Below are 6 crystals that contain gallium. Their minimum direct gaps come from calculations with PBE+D3(BJ) in SIESTA. The relaxation of the structures was done beforehand, with PBEsol. The mean atomic mass is not a calculated result. It follows from the formula.

| crystal | structure | mean atomic mass (u) | minimum direct gap (eV) |
|---|---|---|---|
| Ga5CuTe8 | P-42m | 102.4 | 0.31 |
| AlGa2As3 | Imm2 | 65.2 | 1.03 |
| AlGa2As3 | Cm | 65.2 | 0.89 |
| Al2GaAs3 | I-4m2 | 58.1 | 1.42 |
| Ga3AlN4 | Pm | 36.5 | 2.53 |
| GaAlN2 | P4/mmm | 31.2 | 2.25 |

In the table, the minimum direct gap ranges from 0.31 eV for Ga5CuTe8 to 2.53 eV for Ga3AlN4. So Ga3AlN4 has the largest minimum direct gap and Ga5CuTe8 the smallest minimum direct gap. Crystals with a larger minimum direct gap mostly have a lower mean atomic mass. This is a trend, not a strict rule. Ga3AlN4 does not fit the trend when compared with GaAlN2. It has the larger minimum direct gap of the two (2.53 eV and 2.25 eV). However, its mean atomic mass is higher (36.5 u and 31.2 u).